These are calculated values, not measured ones: shear modulus, transverse speed of sound and formation energy for 17 crystals that contain ruthenium, computed with MACE-MPA-0 using MACE.

| crystal | shear modulus (GPa) | transverse speed of sound (km/s) | formation energy (eV/atom) |
|---|---|---|---|
| ThRu2 (cubic Laves) | 12.7 | 0.998 | -0.32 |
| Pt3RuSi3Ge (R3) | 24.1 | 1.406 | -0.42 |
| Co2PtRuSi8 (P2/m) | 32.8 | 2.307 | -0.43 |
| Ag3Ru3Mo2 (Amm2) | 47.5 | 2.093 | 0.41 |
| Sr2RuPbO6 (P4/mmm) | 59.9 | 2.978 | -1.79 |
| Al3NiCuRu (Amm2) | 61.1 | 3.108 | -0.38 |
| Pd3Ru3Si2Ge (P-6) | 61.6 | 2.517 | -0.41 |
| Ni3RuSi3Ge (R3) | 66.7 | 2.992 | -0.44 |
| IrRu3O8 (Cmmm) | 79.2 | 3.176 | -1.12 |
| Sr3Ti2RuO9 (P-3m1) | 81.4 | 3.887 | -2.84 |
| IrRuO4 (Cmmm) | 83.5 | 3.051 | -1.06 |
| Ru2SiGe (P4/mmm) | 97.8 | 3.206 | -0.44 |
| Fe3Ni8Ru (C2/m) | 101.9 | 3.386 | -0.03 |
| Co3Ru (Cu3Au type) | 112.2 | 3.379 | 0.15 |
| RuSi (P2_13) | 115.6 | 3.767 | -0.65 |
| TaCo3Ru3Mo (P4mm) | 117.3 | 3.159 | -0.06 |
| TaCoIrRu (Pmmm) | 145.3 | 3.045 | -0.37 |

In this table the formation energy and the transverse speed of sound show no clear relation. For the 4 crystals that contain oxygen, the mean formation energy comes to -1.70 eV/atom, compared with -0.26 eV/atom for all other entries. The formation energy ranges from -2.84 eV/atom for Sr3Ti2RuO9 up to 0.41 eV/atom for Ag3Ru3Mo2.